**Table of minimum direct gaps for crystals that contain gallium**

For 11 crystals that contain gallium I calculated the minimum direct gaps with PBE0@PBE, using GPAW 26.7.0. The results are in the table below. Before these calculations, the structures had been relaxed with PBE. The mean atomic mass column comes from the chemical formula alone.

| crystal | mean atomic mass (u) | minimum direct gap (eV) |
|---|---|---|
| Li2AlGaO4 (C2/m) | 21.82 | 7.2 |
| GaAlN2 (Pmn2_1) | 31.18 | 4.7 |
| BaLiGaF6 (P312) | 36.44 | 9.2 |
| Ga2O3 (Ia-3) | 37.49 | 4.6 |
| AlGa5N6 (R3) | 38.30 | 4.0 |
| AlGa3P4 (Amm2) | 45.01 | 3.0 |
| GaInO3 (R32) | 46.51 | 3.8 |
| ZnGaS2Cl (P2/m) | 46.93 | 2.5 |
| AlGa3In4N8 (P-4) | 50.47 | 2.0 |
| YGaIn2N4 (Cm) | 55.54 | 2.0 |
| AlGaSe3 (C2/m) | 66.72 | 1.6 |

Of all entries, BaLiGaF6 has the largest minimum direct gap, at 9.2 eV, and AlGaSe3 has the smallest, at 1.6 eV. Where the mean atomic mass is higher, the minimum direct gap is usually smaller. One case against the trend: for BaLiGaF6 the mean atomic mass is 36.44 u and the minimum direct gap is 9.2 eV, for Li2AlGaO4 the mean atomic mass is 21.82 u and the minimum direct gap is 7.2 eV. The higher mean atomic mass here comes with the larger minimum direct gap.